## Table of density of states near the Fermi level and lattice parameter a for crystals of space group P-6m2 that contain sulfur

Below are the density of states near the Fermi level and lattice parameter a of 11 crystals of space group P-6m2 that contain sulfur. All values were calculated with rev-vdW-DF2, using VASP.

```
crystal    DOS within 0.2 eV of the Fermi level (states/eV per atom)   a (Å)
ZrMoTe2S2                                                      0.579  3.3199
HfReSe2S2                                                      0.423  3.4422
Mn2SeSO                                                        0.441  3.2552
Fe2SeSO                                                        1.364  3.2052
NbSbS4                                                         0.670  3.4479
HgSnS2                                                         0.172  4.1263
TiMoSe2S2                                                      0.456  3.3158
ZrWSn2S4                                                       0.307  3.3438
VWTe2S2                                                        0.431  3.3005
Co2SeSO                                                        0.789  3.1851
Re2WS6                                                         0.719  3.1473
```

Crystals with a larger lattice parameter a mostly have a lower density of states near the Fermi level. Compare NbSbS4 with VWTe2S2: the lattice parameter a is 3.4479 Å and 3.3005 Å, so NbSbS4 has the larger lattice parameter a. The density of states near the Fermi level of NbSbS4 (0.670 states/eV per atom) is nevertheless higher than that of VWTe2S2 (0.431 states/eV per atom). ZrMoTe2S2 and Mn2SeSO deviate too: the larger lattice parameter a belongs to ZrMoTe2S2 (3.3199 Å, against 3.2552 Å for Mn2SeSO), but so does the higher density of states near the Fermi level (0.579 states/eV per atom, against 0.441 states/eV per atom). With lattice parameter a values of 3.2052 Å and 3.1851 Å, Fe2SeSO and Co2SeSO are nearly alike in this respect, yet their density of states near the Fermi level is 1.364 states/eV per atom and 0.789 states/eV per atom, respectively. Highest value of density of states near the Fermi level: Fe2SeSO, 1.364 states/eV per atom. Lowest value: HgSnS2, 0.172 states/eV per atom. The 3 crystals that contain oxygen have a mean density of states near the Fermi level of 0.865 states/eV per atom. The others have a mean of 0.470 states/eV per atom.